## Calculated elastic constant C13, minimum direct gap and bulk modulus for crystals that contain selenium

This table covers 17 crystals that contain selenium. Listed are elastic constant C13, minimum direct gap and bulk modulus, calculated at the PBEsol level with GPAW.

```
crystal     structure  C13 (GPa)  minimum direct gap (eV)  bulk modulus (GPa)
SrZrSeO2       P4/mmm      27.21                     2.22               109.1
MgAl2Se4        I-42m      24.81                     2.07                38.6
Rb2GaInSe4      I-42m       8.85                     1.93                23.2
CsScSe2          R-3m      25.53                     1.90                42.6
MgZn2Se3        I-4m2      49.25                     1.59                58.9
HgAl2Se4          I-4      30.73                     1.50                36.6
MgCdSe2         I-42d      44.42                     1.49                50.1
Al2GeSe         I-42d      45.66                     1.30                60.4
Ba3GeSe4       P4/mmm      13.16                     1.24                42.5
LiInSe2         P-4m2      28.03                     1.19                36.1
BeCd2Se3        I-4m2      51.78                     1.04                59.9
MgPb2SeS2      I4/mmm      21.66                     1.01                56.6
MgCd2Te2Se       P3m1      28.51                     0.86                42.6
MgZnSe2          R-3m      43.13                     0.63                73.4
Zn2HgSe2S       I-4m2      55.11                     0.41                64.1
AlTlSe2        I4/mcm      18.83                     0.30                33.8
Cd2HgSeS2        P3m1      41.70                     0.15                58.1
```

Values of bulk modulus range from 23.2 GPa for Rb2GaInSe4 to 109.1 GPa for SrZrSeO2. Crystals with a higher bulk modulus mostly have a higher elastic constant C13 as well. The tendency does not hold for SrZrSeO2 and MgCdSe2. With bulk modulus values of 109.1 GPa and 50.1 GPa, the elastic constant C13 of SrZrSeO2 is lower: 27.21 GPa against 44.42 GPa.